The table lists minimum direct gap and ionisation energy for 10 films that contain barium. All values were calculated with PBE0@PBE in GPAW. All structures had first been relaxed using PBE.

```json
[
  {"crystal": "BaCl2(111)", "crystal structure": "fluorite", "film": "4.3 Å", "minimum direct gap (eV)": 7.2, "ionisation energy (eV)": 8.4},
  {"crystal": "BaBrCl(100)", "crystal structure": "P4/nmm", "film": "7.4 Å", "minimum direct gap (eV)": 6.7, "ionisation energy (eV)": 8.4},
  {"crystal": "BaLaGaO4(100)", "crystal structure": "I4mm", "film": "4.0 Å", "minimum direct gap (eV)": 4.7, "ionisation energy (eV)": 5.9},
  {"crystal": "BaSb2O6(11-20)", "crystal structure": "P-31m", "film": "10.8 Å", "minimum direct gap (eV)": 4.6, "ionisation energy (eV)": 8.7},
  {"crystal": "BaHgO2(11-20)", "crystal structure": "R-3m", "film": "6.3 Å", "minimum direct gap (eV)": 4.4, "ionisation energy (eV)": 5.6},
  {"crystal": "BaSrS2(001)", "crystal structure": "–", "film": "12 Å, Ba at the surface", "minimum direct gap (eV)": 3.9, "ionisation energy (eV)": 4.9},
  {"crystal": "Ba4In2Te2S5(100)", "crystal structure": "P4/mbm", "film": "8.5 Å", "minimum direct gap (eV)": 3.7, "ionisation energy (eV)": 5.9},
  {"crystal": "BaSeS(010)", "crystal structure": "Cc", "film": "7.4 Å", "minimum direct gap (eV)": 2.8, "ionisation energy (eV)": 4.8},
  {"crystal": "BaMg2P2(11-20)", "crystal structure": "P-3m1", "film": "11.0 Å", "minimum direct gap (eV)": 2.7, "ionisation energy (eV)": 4.8},
  {"crystal": "BaGa2As2(010)", "crystal structure": "P2_1/c", "film": "5.1 Å", "minimum direct gap (eV)": 2.2, "ionisation energy (eV)": 4.1}
]
```

A larger minimum direct gap tends to go with a higher ionisation energy. This is a tendency, not a strict rule. Compare BaCl2(111) with BaSb2O6(11-20). The minimum direct gap is 7.2 eV for BaCl2(111) and 4.6 eV for BaSb2O6(11-20). The ionisation energy is 8.4 eV for BaCl2(111) and 8.7 eV for BaSb2O6(11-20), so BaCl2(111) has the lower ionisation energy despite its larger minimum direct gap. For BaSb2O6(11-20) the ionisation energy is 8.7 eV, the highest value here. For BaGa2As2(010) it is 4.1 eV, the lowest value.